Values for band gap, electron affinity and mean nearest-neighbour distance of 10 films with (001) faces come from PBE calculations run in VASP.

| crystal | crystal structure | film | band gap (eV) | electron affinity (eV) | mean nearest-neighbour distance (Å) |
|---|---|---|---|---|---|
| ZnP2O6(001) | C2/c | 9.5 Å | 2.418 | 4.832 | 1.58 |
| TiO2(001) | P4_2/mnm | 5.9 Å | 2.680 | 4.197 | 1.80 |
| MgTiO3(001) | C2/m | 17.8 Å | 2.180 | 5.812 | 1.91 |
| Hf3Ti2O10(001) | – | 8 Å, Ti at the surface | 2.092 | 4.056 | 1.94 |
| Mg4ZnO5(001) | Immm | 7.5 Å | 1.447 | 3.125 | 2.05 |
| HfO2(001) | Pnma | 9.8 Å | 3.729 | 3.856 | 2.05 |
| Sc2AlN3(001) | C2/m | 11.8 Å | 0.824 | 2.790 | 2.08 |
| Hf3Se2O4(001) | – | 8 Å, Se at the surface | 1.009 | 4.718 | 2.16 |
| YN(001) | rock salt | 7.4 Å | 0.351 | 2.821 | 2.37 |
| KF(001) | rock salt | 8.1 Å | 5.111 | 0.858 | 2.69 |

A larger mean nearest-neighbour distance usually goes with a smaller electron affinity. An exception: Hf3Se2O4(001) has a larger mean nearest-neighbour distance than Mg4ZnO5(001) (2.16 Å, 2.05 Å), and still its electron affinity is larger (4.718 eV, 3.125 eV).